### Densities of states near the Fermi level for a set of crystals that contain boron

For 8 crystals that contain boron, densities of states near the Fermi level were calculated with LDA using Elk 10.4.9. The results are given below. Relaxation of the structures had been done separately with r2SCAN. The column for mean atomic mass is computed from the formula alone.

| crystal | structure | mean atomic mass (u) | DOS within 0.2 eV of the Fermi level (states/eV per atom) |
|---|---|---|---|
| LaCo2B2 | I4/mmm | 56 | 0.45 |
| ScB2 | P6/mmm | 22 | 0.32 |
| In3BN4 | P-43m | 51 | 0.04 |
| YB6 | Pm-3m | 22 | 0.12 |
| LaB6 | Pm-3m | 29 | 0.14 |
| GaBSbAs | Pmm2 | 69 | 0.05 |
| TiB2 | P6/mmm | 23 | 0.14 |
| MoB | Cmcm | 53 | 0.46 |

Sorting the entries by mean atomic mass does not produce any clear trend in density of states near the Fermi level. MoB has the highest density of states near the Fermi level, at 0.46 states/eV per atom. In3BN4 has the lowest, at 0.04 states/eV per atom.